### Fermi velocity and elastic constant C11 in crystals of two elements, computed values

This table holds the Fermi velocity and elastic constant C11 of 15 crystals of two elements. The numbers come from WC calculations run in SIESTA.

```
crystal               mean Fermi velocity (×10⁵ m/s)  C11 (GPa)
Al2Au (antifluorite)                            11.1     148.57
MgCu2 (P6/mmm)                                  10.5     194.49
Li2Zn (P6/mmm)                                   8.5      73.41
Li2Ag (P6/mmm)                                   8.1      58.68
HfRu (CsCl type)                                 7.0     406.72
NbSi2 (I4/mmm)                                   6.8     262.70
InBi (P4/nmm)                                    6.7      61.69
LaCu2 (P6/mmm)                                   5.6     131.24
YAg (CsCl type)                                  5.6     110.93
MnZn3 (Cu3Au type)                               5.1     179.67
NiAu3 (Cu3Au type)                               4.5     213.81
TiZn3 (Cu3Au type)                               3.7     155.89
VH2 (fluorite)                                   3.5     317.58
TaFe3 (Fm-3m)                                    3.3     311.81
MgZr (CsCl type)                                 3.1      89.98
```

We find no clear link between Fermi velocity and elastic constant C11 in this data. Compare NbSi2 and InBi. The Fermi velocity is nearly equal (6.8 ×10⁵ m/s and 6.7 ×10⁵ m/s). The elastic constant C11, however, is 262.70 GPa and 61.69 GPa.